A table of 6 point defects in crystals that contain tellurium is given below, with the maximum atomic spin moment and gap between filled and empty levels of each. These quantities were computed with PBEsol, and GPAW 26.7.0 was used for the calculations. Before these calculations, the crystal structures had been relaxed with PBE.

<table>
<tr><th>crystal</th><th>crystal structure</th><th>defect</th><th>max. spin moment of an atom (μB)</th><th>gap between filled and empty levels (eV)</th></tr>
<tr><td>MgTe</td><td>zinc blende</td><td>Bi-doped, cell of 32 atoms</td><td>0.2</td><td>0.000</td></tr>
<tr><td>WTe2</td><td>–</td><td>W vacancy, sheet, cell of 35 atoms</td><td>0.1</td><td>0.000</td></tr>
<tr><td>Li3SbTe4</td><td>P-43m</td><td>As-doped, cell of 32 atoms</td><td>0.2</td><td>0.000</td></tr>
<tr><td>CrGeTe3</td><td>–</td><td>25% V, sheet</td><td>2.9</td><td>0.000</td></tr>
<tr><td>TeO2</td><td>P4_32_12</td><td>P-doped, cell of 24 atoms</td><td>0.3</td><td>0.019</td></tr>
<tr><td>ZnCdTe2</td><td>P3m1</td><td>Mn-doped, cell of 36 atoms</td><td>4.1</td><td>0.531</td></tr>
</table>

Of all crystals in the table, Mn-doped ZnCdTe2 has the largest maximum atomic spin moment, 4.1 μB, while the W vacancy in WTe2 has the smallest maximum atomic spin moment, 0.1 μB. As a rule, crystals with a larger gap between filled and empty levels are seen to have a larger maximum atomic spin moment as well, although there are exceptions. An exception to this tendency is formed by P-doped TeO2 and CrGeTe3 with 25% V. The gap between filled and empty levels of P-doped TeO2 is larger (0.019 eV against 0.000 eV), yet its maximum atomic spin moment (0.3 μB) is smaller than that of CrGeTe3 with 25% V (2.9 μB).